This table covers 9 crystals of space group R-3m that contain silicon. For each crystal it gives mean nearest-neighbour distance and formation energy. The values come from PBE calculations run in Quantum ESPRESSO.

| crystal | mean nearest-neighbour distance (Å) | formation energy (eV/atom) |
|---|---|---|
| MgSiN2 | 2.00 | -0.893 |
| MgSiP2 | 2.50 | -0.223 |
| Co2NiRuSi4 | 2.42 | -0.382 |
| GaCu2Ag4Si | 2.71 | 0.123 |
| CoPd3Si8 | 2.41 | -0.248 |
| In4SiGe3O14 | 1.94 | -1.718 |
| MgSiAs2 | 2.63 | -0.116 |
| Mg3ZnSi4N8 | 2.00 | -0.751 |
| TaSiC2 | 2.11 | 0.114 |

The formation energy and the mean nearest-neighbour distance mostly rise together. Where the formation energy is higher, the mean nearest-neighbour distance is usually larger too. Compare TaSiC2 with MgSiP2. The formation energy is 0.114 eV/atom for TaSiC2 and -0.223 eV/atom for MgSiP2, so it is higher for TaSiC2. The mean nearest-neighbour distance is 2.11 Å for TaSiC2 and 2.50 Å for MgSiP2, which is smaller for TaSiC2.